For 7 point defects in crystals that contain lead, the maximum gap near the Fermi level and maximum atomic spin moment were calculated with r2SCAN+rVV10 in the unnamed plane-wave code. The results are given below. The calculations use geometries relaxed earlier with PBEsol.

```
crystal     crystal structure                                                            defect  max. gap near the Fermi level (eV)  max. spin moment of an atom (μB)
BaTaAlPbO6              F-43m                                         N-doped, cell of 30 atoms                                2.15                              0.61
PbClF                    Pmmn  O-doped, −2% biaxial strain in the (100) plane, cell of 24 atoms                                3.34                              0.43
WPbO4                  I4_1/a                                         N-doped, cell of 24 atoms                                2.64                              0.30
HfTiPb2O6                Pmm2                                        Nb-doped, cell of 40 atoms                                2.60                              0.16
ScTaPb2O6                Amm2                                        In-doped, cell of 40 atoms                                1.00                              0.16
PbCl2                    Pnma                        Cl vacancy (4-fold site), cell of 23 atoms                                2.40                              0.12
Sn3PbO4                     –                 Sn vacancy (site 1 of 2), sheet, cell of 31 atoms                                2.31                              0.11
```

Of the crystals in the table, O-doped PbClF has the largest maximum gap near the Fermi level, at 3.34 eV, and In-doped ScTaPb2O6 has the smallest maximum gap near the Fermi level, at 1.00 eV. The maximum gap near the Fermi level and the maximum atomic spin moment show no clear relation in this table.